## Crystals with the rock-salt structure and their elastic constant C11, Debye temperature and volume per atom

The table lists 20 crystals with the rock-salt structure. For each, it gives the elastic constant C11, Debye temperature and volume per atom. All values were calculated with PBEsol in VASP.

\begin{tabular}{lrrr}
\hline
crystal & C11 (GPa) & elastic Debye temperature (K) & volume per atom (Å³) \\
\hline
CeO & 369.73 & 427.5 & 14.836 \\
TiAs & 307.95 & 432.2 & 16.834 \\
InSe & 84.59 & 175.7 & 24.511 \\
SiGe & 192.80 & 316.9 & 17.358 \\
SnC & 266.63 & 500.3 & 13.345 \\
SmS & 184.20 & 310.7 & 23.006 \\
KBr & 36.98 & 172.5 & 35.207 \\
ThN & 367.11 & 360.2 & 16.848 \\
ScC & 330.95 & 652.7 & 12.475 \\
TiB & 442.65 & 653.5 & 11.317 \\
SnTe & 137.55 & 227.6 & 31.116 \\
GeSb & 173.70 & 267.1 & 23.565 \\
HgSe & 109.19 & 175.3 & 22.920 \\
LiCl & 64.10 & 431.8 & 16.201 \\
CrC & 575.82 & 764.3 & 8.226 \\
YP & 220.62 & 435.3 & 21.989 \\
PbO & 181.64 & 247.2 & 17.090 \\
LiI & 42.88 & 209.1 & 25.704 \\
BaSe & 93.54 & 213.4 & 35.589 \\
CoS & 321.78 & 391.2 & 12.126 \\
\hline
\end{tabular}

There is an inverse trend here. Where the Debye temperature is higher, the volume per atom is mostly smaller. An exception is SnTe compared with HgSe. Its Debye temperature is higher: 227.6 K versus 175.3 K. Its volume per atom is larger: 31.116 Å³ versus 22.920 Å³. YP and CoS break the tendency too. YP has the higher Debye temperature, with 435.3 K against 391.2 K. Yet its volume per atom is larger. It is 21.989 Å³, against 12.126 Å³ for CoS.